# Computed density and mean nearest-neighbour distance of crystals that contain indium

I ran PBE calculations in VASP 6.6.1 for 8 crystals that contain indium, and the table gives the density and mean nearest-neighbour distance that came out of them. The column for mean atomic mass needs no calculation. It follows from the formula of each crystal. PBE usually gives volumes slightly larger than measured, and so densities slightly too low.

\begin{tabular}{lrrrr}
\hline
crystal & structure & mean atomic mass (u) & density (g/cm³) & mean nearest-neighbour distance (Å) \\
\hline
InH3 & ReO3 type & 29.46 & 3.40 & 1.9304 \\
Sc3Zn2InO8 & Cm & 36.32 & 4.69 & 2.0453 \\
Al5In3P4N4 & Cm & 41.21 & 4.05 & 2.1089 \\
Ga5InSb3As2P & Cm & 84.13 & 5.13 & 2.5452 \\
GaIn2As3 & I-4m2 & 87.35 & 5.25 & 2.5967 \\
AlGaInSb3 & Pmn2\_1 & 96.13 & 4.96 & 2.7229 \\
GaInBi2 & P-4m2 & 150.63 & 6.79 & 2.8515 \\
In5Bi3 & R3m & 150.13 & 8.07 & 3.1812 \\
\hline
\end{tabular}

- On the whole, the mean nearest-neighbour distance is larger where the mean atomic mass is higher, though not in every case.
- GaInBi2 and In5Bi3 go against this: with 150.63 u against 150.13 u, GaInBi2 has the higher mean atomic mass, while its mean nearest-neighbour distance (2.8515 Å) is smaller than that of In5Bi3 (3.1812 Å).
- The mean nearest-neighbour distance ranges from 1.9304 Å for InH3 to 3.1812 Å for In5Bi3.